The table lists the transverse speed of sound, Poisson's ratio and elastic constant C44 of 9 crystals of space group P4/mmm, calculated with rev-vdW-DF2 in CP2K.

| crystal | transverse speed of sound (km/s) | Poisson's ratio | C44 (GPa) |
|---|---|---|---|
| TiNbCN | 5.4 | 0.231 | 164.9 |
| ZrTiC2 | 5.4 | 0.210 | 157.3 |
| ZrNbCN | 4.9 | 0.228 | 152.1 |
| TiNbN2 | 4.9 | 0.267 | 122.0 |
| HfTiN2 | 4.2 | 0.235 | 141.3 |
| Ge2TeS | 2.8 | 0.203 | 24.3 |
| Sn2TeSe | 2.1 | 0.245 | 14.9 |
| Cd2TeSe | 1.9 | 0.307 | 19.3 |
| Pb2TeSe | 1.8 | 0.253 | 14.2 |

The elastic constant C44 is highest for TiNbCN, at 164.9 GPa, and lowest for Pb2TeSe, at 14.2 GPa. Crystals with a higher elastic constant C44 generally have a higher transverse speed of sound as well. Although HfTiN2 has a higher elastic constant C44 than TiNbN2 (141.3 GPa and 122.0 GPa), its transverse speed of sound of 4.2 km/s is lower than the 4.9 km/s of TiNbN2. For the 4 crystals that contain tellurium, the elastic constant C44 averages 18.2 GPa. The remaining crystals average 147.5 GPa.